Here we report calculated work function and density of states near the Fermi level for 7 films with (10-10) faces that contain nitrogen. All values come from optB88-vdW calculations run in CP2K. Structural relaxation was carried out separately, with PBE, ahead of these calculations.

| crystal | crystal structure | film | work function (eV) | DOS within 0.2 eV of the Fermi level (states/eV per atom) |
|---|---|---|---|---|
| ZrHf2CN2(10-10) | P-3m1 | 5.6 Å | 4.1 | 0.5 |
| Ti2NbCN2(10-10) | P-3m1 | 10.6 Å | 4.1 | 0.4 |
| NbN(10-10) | NiAs type | 10.3 Å | 3.8 | 0.5 |
| ZrTa2N3(10-10) | P-62m | 9.2 Å | 5.2 | 0.4 |
| Ti3CN2(10-10) | P-3m1 | 5.2 Å | 4.1 | 0.5 |
| TaMoN2(10-10) | P-3m1 | 7.5 Å | 4.6 | 0.5 |
| Ti2CN(10-10) | P-3m1 | 10.4 Å | 3.3 | 0.6 |

Of all the entries, ZrTa2N3(10-10) reaches the largest work function (5.2 eV), while Ti2CN(10-10) has the smallest work function (3.3 eV). Crystals with a larger work function mostly show a lower density of states near the Fermi level, although not every pair need follow this. TaMoN2(10-10) and Ti2NbCN2(10-10) run against this pattern. TaMoN2(10-10) has the larger work function (4.6 eV vs. 4.1 eV), and still its density of states near the Fermi level, 0.5 states/eV per atom, is higher than the 0.4 states/eV per atom found for Ti2NbCN2(10-10). Averaged over the 4 crystals that contain carbon, the work function is 3.9 eV. For the remaining crystals it is 4.5 eV.